# Table of mean nearest-neighbour distance and minimum direct gap for films with (110) faces that contain tellurium

Each of the 7 films with (110) faces that contain tellurium in the table was calculated with PBEsol in VASP 6.6.1, and the rows give the resulting mean nearest-neighbour distance and minimum direct gap.

```
crystal            crystal structure                     film  mean nearest-neighbour distance (Å)  minimum direct gap (eV)
Zr3Sn3Te2S10(110)                  –   8 Å, Te at the surface                                2.479                    0.296
SnPbTe2(110)                       –  10 Å, Sn at the surface                                3.088                    0.237
Zn3TeSe2(110)                      –  12 Å, Te at the surface                                2.432                    1.366
WSnTe2S2(110)                   Imm2                    5.4 Å                                2.491                    0.602
Pb3TeSe2(110)                 I4/mmm                    6.2 Å                                2.884                    0.942
CdTe(110)                zinc blende                   11.6 Å                                2.777                    1.289
BeTe(110)                          –  12 Å, Te at the surface                                2.397                    2.091
```

Of all crystals in the table, BeTe(110) has the largest minimum direct gap, at 2.091 eV, and SnPbTe2(110) the smallest, at 0.237 eV. The mean nearest-neighbour distance and the minimum direct gap move mostly in opposite directions: a larger mean nearest-neighbour distance usually goes with a smaller minimum direct gap.

Pb3TeSe2(110) and Zr3Sn3Te2S10(110) go against this tendency: Pb3TeSe2(110) has the larger mean nearest-neighbour distance (2.884 Å against 2.479 Å), yet its minimum direct gap is larger, 0.942 eV against 0.296 eV. For the 3 crystals that contain tin, the minimum direct gap averages 0.378 eV. The others average 1.422 eV.